Below are the work function and mean nearest-neighbour distance of 8 films that contain silver. All values come from PBEsol calculations run in the unnamed plane-wave code.

| crystal | crystal structure | film | work function (eV) | mean nearest-neighbour distance (Å) |
|---|---|---|---|---|
| Th2Ag(101) | – | 9 Å, Ag at the surface | 3.4 | 3.0379 |
| Y4InAgHg2(11-20) | R-3m | 5.2 Å | 3.5 | 3.0072 |
| In3Ag2Sn2(001) | – | 7 Å, Sn at the surface | 4.0 | 2.9287 |
| Al3Ag2(001) | – | 10 Å, Ag at the surface | 4.4 | 2.7493 |
| Cu2AgSn(001) | Cmcm | 8.8 Å | 4.6 | 2.6766 |
| TaCu4Ag2Sn(100) | – | 9 Å, Ta at the surface | 4.8 | 2.6166 |
| AlCoAg(110) | I4mm | 8.2 Å | 4.7 | 2.4423 |
| Ag6TeO6(11-20) | R-3 | 5.1 Å | 5.0 | 2.0436 |

Where the work function is larger, the mean nearest-neighbour distance is usually smaller. The trend does not hold for TaCu4Ag2Sn(100) and AlCoAg(110). Although TaCu4Ag2Sn(100) has the larger work function (4.8 eV against 4.7 eV), its mean nearest-neighbour distance is larger: 2.6166 Å against 2.4423 Å. At 5.0 eV, the work function of Ag6TeO6(11-20) is the largest in the set, while Th2Ag(101) comes lowest with 3.4 eV.